For 8 crystals of space group P-6m2 that contain oxygen, we calculated band gaps with PW91 as implemented in GPAW, and the results are collected below. The geometries come from an earlier relaxation with PBEsol. The mean atomic mass in the table is not a calculated result: it follows directly from the chemical formula.

```
crystal    mean atomic mass (u)  band gap (eV)
GaTlBi2O6                  78.8          1.224
MgZnO2                     30.4          1.280
AlGaBi2O6                  61.1          1.385
AlGaIn2O6                  42.2          1.881
Sc2AlBiO6                  42.2          1.946
Sc2AlInO6                  32.8          2.580
Sc2AlGaO6                  28.3          3.283
YSc2AlO6                   30.2          3.582
```

As a rule, crystals with a larger band gap here have a lower mean atomic mass, though not every pair follows it. The tendency does not hold for Sc2AlBiO6 compared with MgZnO2. Although the band gap of Sc2AlBiO6 is larger, at 1.946 eV against 1.280 eV, its mean atomic mass of 42.2 u is higher than the 30.4 u of MgZnO2. At one end of the band gap range we find YSc2AlO6 with 3.582 eV, and at the other end GaTlBi2O6 with 1.224 eV.